Below are 11 sheets that contain sulfur with their density of states near the Fermi level and work function. All values were calculated with optB86b-vdW using VASP. All structures were relaxed with PBE+D3(BJ) before these calculations.

```
crystal                      form  DOS within 0.2 eV of the Fermi level (states/eV per atom)  work function (eV)
ReMoSe2S2                2 layers                                                       0.41                4.69
TaS2       turned 180°, S over Ta                                                       0.75                6.10
MoSnS4                   2 layers                                                       0.34                6.05
NbWSn2S8             single layer                                                       0.38                6.07
TaSnSe2S2                2 layers                                                       0.41                5.60
TaWS4                    2 layers                                                       0.45                6.03
HfTaTe2S2                2 layers                                                       0.51                4.81
TaW3S8               single layer                                                       0.31                5.83
TiSnSe2S2                2 layers                                                       0.24                6.06
ReMo3S8              single layer                                                       0.29                4.53
ReMoS4                   3 layers                                                       0.48                4.64
```

- TaS2 has the largest work function (6.10 eV), while ReMo3S8 has the smallest work function (4.53 eV).
- In this table the work function and the density of states near the Fermi level show no clear relation.
- Of the entries, 3 contain rhenium. Their mean work function is 4.62 eV, compared with 5.82 eV for the others.